Logged here are 12 point defects in crystals that contain carbon with their density of states near the Fermi level and outward shift of the neighbours, computed at the PBEsol level using VASP.

| crystal | crystal structure | defect | DOS within 0.4 eV of the Fermi level (states/eV per atom) | mean outward shift of neighbours (Å) |
|---|---|---|---|---|
| Nb3MoCN2 | I4mm | N-on-C antisite, cell of 35 atoms | 0.492 | 0.02 |
| Nb2CS | P6_3/mmc | C vacancy, cell of 31 atoms | 0.422 | −0.03 |
| TiTaCN | R3m | C vacancy, cell of 27 atoms | 0.374 | 0.11 |
| HfTi2CN2 | P3m1 | N vacancy (next to 3 Hf and 3 Ti), cell of 23 atoms | 0.351 | 0.06 |
| Ta2NbC3 | P-6m2 | Nb vacancy, cell of 35 atoms | 0.312 | 0.05 |
| TaSiC2 | P3m1 | Si-on-C antisite (site 5 of 6), cell of 36 atoms | 0.310 | 0.35 |
| Ta2Nb3CN4 | Cm | Nb vacancy (next to 2 C and 4 N), cell of 29 atoms | 0.300 | 0.14 |
| Zr2Hf2MoC5 | R-3m | Hf vacancy, cell of 29 atoms | 0.286 | 0.07 |
| ZrTa7C8 | I4/mmm | Ta vacancy (site 2 of 3), cell of 31 atoms | 0.277 | 0.02 |
| ZrHfC2 | P4/nmm | C vacancy (next to 5 Hf and 1 Zr), cell of 31 atoms | 0.198 | 0.07 |
| CaTiB4C4 | P4/m | Ti vacancy, cell of 39 atoms | 0.168 | 0.03 |
| Si4GeC | Imm2 | Si vacancy (site 1 of 4), cell of 29 atoms | 0.072 | −0.43 |

Of the crystals listed, the N-on-C antisite in Nb3MoCN2 has the highest density of states near the Fermi level, at 0.492 states/eV per atom, whilst the Si vacancy in Si4GeC has the lowest, at 0.072 states/eV per atom. No obvious pattern links the density of states near the Fermi level of these crystals to their outward shift of the neighbours. Averaged over the 4 crystals that contain niobium, the density of states near the Fermi level is 0.382 states/eV per atom. For the remainder the average is 0.255 states/eV per atom.